The volume per atom and bulk modulus of crystals of space group C2/m that contain germanium from calculation

The volume per atom and bulk modulus reported here for 11 crystals of space group C2/m that contain germanium are calculated values. I obtained them with MACE-MPA-0, as implemented in MACE, and list them in the table. The present results do not establish that every crystal considered here can be synthesized. Some of them are known only from calculations.

| crystal | volume per atom (Å³) | bulk modulus (GPa) |
|---|---|---|
| Zn6GeO7 | 10.67 | 147 |
| SrScFe4Ge4 | 16.43 | 76 |
| Mg6ZnGeSe8 | 21.03 | 63 |
| GeBiSbTe4 | 31.29 | 39 |
| In4GeO8 | 14.14 | 76 |
| Pt4SiGe | 15.81 | 158 |
| ZrTi2MoGe4 | 17.66 | 116 |
| ZrSi3Ge2N8 | 10.04 | 221 |
| Ge4Te2SeS | 24.11 | 56 |
| NbReGe4 | 15.59 | 147 |
| Hf2SiGeO8 | 10.67 | 213 |

Crystals with a larger volume per atom tend to have a lower bulk modulus, although the trend is not strict. The trend breaks down for Pt4SiGe relative to In4GeO8. Its volume per atom is larger, at 15.81 Å³ against 14.14 Å³, but its bulk modulus is higher, at 158 GPa against 76 GPa.

The 3 crystals that contain silicon have a mean bulk modulus of 197 GPa, compared with 90 GPa for the remaining ones. The calculated bulk modulus is lowest for GeBiSbTe4, with 39 GPa, and highest for ZrSi3Ge2N8, with 221 GPa.